A table of band gaps for crystals that contain gallium

For 13 crystals that contain gallium, the band gaps were calculated with HSE06@PBE in GPAW, and the table gathers the results. All geometries had first been relaxed with PBE, a different method from the one used here. No calculation is behind the mean atomic mass. The formula of each crystal determines it.

```
crystal,structure,band gap (eV),mean atomic mass (u)
Al2Ga2InSb5,Imm2,0.7,92
AlGaSbP,Pm,0.8,62
AlGaB4As6,Cm,1.0,49
Ga3BSb4N8,Pm,1.3,51
Ga3InAsP3,Cm,1.5,61
Y3GaN4,P3m1,1.7,49
Al5GaAs6,P31m,2.0,55
Ga5AsP4,Imm2,2.1,55
AlGa3In2P6,C2,2.1,54
Zn3Al2GaTl3O12,Cm,2.2,54
AlGa2N3,Cmc2_1,3.8,35
Mg6Al3GaO12,Cm,4.9,22
Mg2Al3GaO8,C2/m,5.5,23
```

- Sorting the table by band gap reveals a broad trend: crystals with a larger band gap mostly have a lower mean atomic mass.
- Ga5AsP4 and AlGaB4As6 do not fit the pattern. The band gap of Ga5AsP4, 2.1 eV, is larger than that of AlGaB4As6, 1.0 eV, but its mean atomic mass is higher: 55 u versus 49 u.
- Al5GaAs6 and Ga3BSb4N8 break the pattern as well. At 2.0 eV, Al5GaAs6 has the larger band gap of the two, compared with 1.3 eV for Ga3BSb4N8, and its mean atomic mass is nevertheless higher, at 55 u against 51 u.
- Among the 3 crystals that contain oxygen, the mean band gap is 4.2 eV, compared with 1.7 eV among the others.
- No other crystal in the table reaches the band gap of Mg2Al3GaO8, 5.5 eV, and none falls below that of Al2Ga2InSb5, 0.7 eV.